### Elastic constant C44, volume per atom and Young's modulus across a set of crystals that contain gallium

Below are the elastic constant C44, volume per atom and Young's modulus of 11 crystals that contain gallium. All values were calculated with PET-OMat-S using UPET.

| crystal | structure | C44 (GPa) | volume per atom (Å³) | Young's modulus (GPa) |
|---|---|---|---|---|
| NaGa2CuTe4 | I-42m | 10.67 | 31.58 | 31 |
| GaIn6As6P | R3m | 24.05 | 28.40 | 69 |
| AlGa2SbP2 | I-4m2 | 47.22 | 23.65 | 94 |
| Ga3As2N | P3m1 | 35.42 | 19.59 | 92 |
| Sr4Al3GaSi4H4 | P3m1 | 43.36 | 19.06 | 99 |
| GaB3SbN3 | R3m | 12.11 | 15.45 | 94 |
| Y3Al2GaN6 | P3m1 | 27.15 | 14.64 | 102 |
| HfMn6Ga6 | P6/mmm | 63.51 | 14.19 | 161 |
| MnCr3GaIn | P4mm | 93.18 | 13.46 | 188 |
| HfZnGa2N4 | I-42m | 81.71 | 12.73 | 173 |
| GaAl3N4 | P-43m | 167.74 | 10.92 | 295 |

On the whole, the Young's modulus follows the elastic constant C44 upward, although some crystals may not fit the trend. AlGa2SbP2 and Y3Al2GaN6 go against this. The elastic constant C44 of AlGa2SbP2 is higher (47.22 GPa versus 27.15 GPa), but its Young's modulus, 94 GPa, is lower than the 102 GPa of Y3Al2GaN6. The elastic constant C44 ranges from 10.67 GPa for NaGa2CuTe4 up to 167.74 GPa for GaAl3N4.

These calculations don't settle whether each crystal can be made. A few of them exist only on paper so far.